Calculated lattice parameter a and basal-plane Drude plasma energy of crystals of space group P4/nmm

For 9 crystals of space group P4/nmm, the lattice parameter a and basal-plane Drude plasma energy were calculated with Quantum ESPRESSO at the PBEsol level. The results are given in the table.

\begin{tabular}{lrr}
\hline
crystal & a (Å) & basal-plane Drude plasma energy (eV) \\
\hline
IrRu & 2.6838 & 9.9 \\
AlAg & 2.8586 & 8.9 \\
PdRu & 2.6926 & 8.0 \\
NiRu & 2.6017 & 7.4 \\
AuPt & 2.8099 & 6.3 \\
ZrCu & 3.2551 & 5.3 \\
ZrVN & 3.2055 & 5.0 \\
TiVC & 3.0482 & 4.4 \\
NbSiAs & 3.4760 & 2.1 \\
\hline
\end{tabular}

A larger lattice parameter a is, in most cases, accompanied by a lower basal-plane Drude plasma energy. AlAg goes against this: its lattice parameter a is larger than that of NiRu (2.8586 Å against 2.6017 Å), yet its basal-plane Drude plasma energy is higher (8.9 eV against 7.4 eV). For ZrCu relative to TiVC, too, the tendency is not observed. With 3.2551 Å against 3.0482 Å, the lattice parameter a of ZrCu is larger, whereas its basal-plane Drude plasma energy of 5.3 eV is higher than the value of 4.4 eV found for TiVC. The 3 crystals that contain ruthenium have a mean basal-plane Drude plasma energy of 8.4 eV, while the mean for the others is 5.3 eV. Of all entries, IrRu has the highest basal-plane Drude plasma energy and NbSiAs the lowest, with 9.9 eV and 2.1 eV respectively.